This section reports calculated elastic constant C44, maximum zone-centre phonon frequency without LO shift and minimum optical phonon frequency for 13 crystals of space group R3m. All values come from LDA calculations carried out in SIESTA 5.4.2.

| crystal | C44 (GPa) | max. phonon at Γ, no LO shift (cm⁻¹) | min. optical phonon at Γ (cm⁻¹) |
|---|---|---|---|
| AlInO3 | 110 | 669.5 | 186 |
| AlBAsN | 74 | 908.9 | 156 |
| TaSiC2 | 52 | 744.1 | 140 |
| MgPbSeS | 47 | 240.9 | 81 |
| NiPtTe2 | 29 | 240.7 | 86 |
| VGe2Sb | 28 | 264.4 | 86 |
| In2AsP | 27 | 311.3 | 47 |
| GaInSb2 | 23 | 216.7 | 36 |
| InSe | 15 | 233.7 | 40 |
| InCdBiTe | 14 | 164.4 | 25 |
| Hf2BrN2Cl | 11 | 644.7 | 94 |
| Zn2AsBr | 9 | 278.7 | 32 |
| Zn2BiBr | 8 | 210.3 | 23 |

The elastic constant C44 ranges from 8 GPa for Zn2BiBr up to 110 GPa for AlInO3. On balance, a higher minimum optical phonon frequency goes with a higher elastic constant C44 in this set.

An exception is Hf2BrN2Cl compared with In2AsP: although the minimum optical phonon frequency of Hf2BrN2Cl is higher (94 cm⁻¹ against 47 cm⁻¹), its elastic constant C44 is lower (11 GPa against 27 GPa). If the table is divided according to whether the crystals contain bromine, the 3 that do have a mean elastic constant C44 of 9 GPa and the rest 42 GPa.